For 11 films that contain antimony, we calculated the electron affinity, surface energy, ionisation energy and minimum direct gap with PBE as implemented in VASP.

```json
[
  {"crystal": "NaSbO3(10-11)", "crystal structure": "R-3", "film": "18.0 Å", "electron affinity (eV)": 4.55, "surface energy (J/m²)": 0.92, "ionisation energy (eV)": 6.298, "minimum direct gap (eV)": 1.774},
  {"crystal": "Al3Ga2SbAs4(11-20)", "crystal structure": "R3m", "film": "8.3 Å", "electron affinity (eV)": 4.08, "surface energy (J/m²)": 0.56, "ionisation energy (eV)": 5.058, "minimum direct gap (eV)": 1.357},
  {"crystal": "AlSb(110)", "crystal structure": "zinc blende", "film": "13.1 Å", "electron affinity (eV)": 4.12, "surface energy (J/m²)": 0.55, "ionisation energy (eV)": 4.823, "minimum direct gap (eV)": 1.277},
  {"crystal": "AlGa3SbAs3(11-20)", "crystal structure": "P3m1", "film": "10.3 Å", "electron affinity (eV)": 3.95, "surface energy (J/m²)": 0.44, "ionisation energy (eV)": 4.897, "minimum direct gap (eV)": 1.008},
  {"crystal": "AlIn4Sb3As2(11-20)", "crystal structure": "R3m", "film": "6.8 Å", "electron affinity (eV)": 4.43, "surface energy (J/m²)": 0.42, "ionisation energy (eV)": 4.779, "minimum direct gap (eV)": 0.569},
  {"crystal": "GaAlSb2(11-20)", "crystal structure": "R3m", "film": "4.4 Å", "electron affinity (eV)": 3.81, "surface energy (J/m²)": 0.41, "ionisation energy (eV)": 4.968, "minimum direct gap (eV)": 1.366},
  {"crystal": "AlGaIn3Sb3N2(010)", "crystal structure": "Cm", "film": "6.0 Å", "electron affinity (eV)": 4.36, "surface energy (J/m²)": 0.33, "ionisation energy (eV)": 4.598, "minimum direct gap (eV)": 0.237},
  {"crystal": "InSb(10-10)", "crystal structure": "wurtzite", "film": "16.2 Å", "electron affinity (eV)": 4.22, "surface energy (J/m²)": 0.31, "ionisation energy (eV)": 4.511, "minimum direct gap (eV)": 0.286},
  {"crystal": "CdSb(010)", "crystal structure": "Pbca", "film": "8.4 Å", "electron affinity (eV)": 3.85, "surface energy (J/m²)": 0.30, "ionisation energy (eV)": 4.458, "minimum direct gap (eV)": 0.836},
  {"crystal": "In2BiSb(11-20)", "crystal structure": "R3m", "film": "4.8 Å", "electron affinity (eV)": 3.71, "surface energy (J/m²)": 0.24, "ionisation energy (eV)": 4.593, "minimum direct gap (eV)": 1.197},
  {"crystal": "Sb2Te2Se(010)", "crystal structure": "Cm", "film": "8.4 Å", "electron affinity (eV)": 4.02, "surface energy (J/m²)": 0.20, "ionisation energy (eV)": 4.934, "minimum direct gap (eV)": 1.031}
]
```

The highest ionisation energy in the table belongs to NaSbO3(10-11), at 6.298 eV, and the lowest ionisation energy to CdSb(010), at 4.458 eV. There is a tendency for the minimum direct gap to be larger where the ionisation energy is higher. AlGaIn3Sb3N2(010) and CdSb(010) run against this tendency. AlGaIn3Sb3N2(010) has the higher ionisation energy of the two (4.598 eV against 4.458 eV), yet its minimum direct gap is smaller (0.237 eV against 0.836 eV). A further exception is found for AlGa3SbAs3(11-20) relative to In2BiSb(11-20). Its ionisation energy of 4.897 eV is higher than the value of 4.593 eV for In2BiSb(11-20). Its minimum direct gap, however, is smaller, at 1.008 eV compared with 1.197 eV. Averaged over the 4 crystals that contain indium, the ionisation energy is 4.620 eV, against 5.062 eV for the rest. The ionisation energy is almost equal for AlGaIn3Sb3N2(010) (4.598 eV) and In2BiSb(11-20) (4.593 eV), whereas the minimum direct gap is 0.237 eV and 1.197 eV, respectively.